The following table gives calculated values of change in volume per atom, density of states near the Fermi level and distance to the site's neighbours for 7 point defects in crystals that contain nickel. All calculations used PBE and were run in the unnamed code.

| crystal | crystal structure | defect | change in volume (%) | DOS within 0.4 eV of the Fermi level (states/eV per atom) | mean distance to neighbours (Å) |
|---|---|---|---|---|---|
| NiSi | P2_13 | 6.25% Al | 2.506 | 0.43 | 2.55 |
| Co2NiSi6 | P-3m1 | 12.5% Mn | 0.562 | 0.31 | 2.33 |
| In2Ni3Sb2 | Cm | 6.67% Co | -0.085 | 0.51 | 2.65 |
| CoNi4Si10 | Immm | 25% Cu | 2.508 | 0.28 | 2.41 |
| CoNiPt | P3m1 | Ir-doped, cell of 27 atoms | -0.347 | 1.20 | 2.65 |
| Fe2Co3Ni3 | Pmmm | 16.7% Mn | 1.323 | 0.97 | 2.54 |
| Co2Ni3PtSi6 | Pm | 16.7% Pd | 1.925 | 0.29 | 2.68 |

The density of states near the Fermi level ranges from 0.28 states/eV per atom for CoNi4Si10 with 25% Cu to 1.20 states/eV per atom for Ir-doped CoNiPt. Crystals with a larger change in volume per atom tend to have a lower density of states near the Fermi level. An exception: NiSi with 6.25% Al has a larger change in volume per atom than Co2NiSi6 with 12.5% Mn (2.506 % and 0.562 %), but the density of states near the Fermi level of NiSi with 6.25% Al, 0.43 states/eV per atom, is higher than that of Co2NiSi6 with 12.5% Mn, 0.31 states/eV per atom. The mean density of states near the Fermi level is 0.33 states/eV per atom over the 4 crystals that contain silicon and 0.89 states/eV per atom over the rest.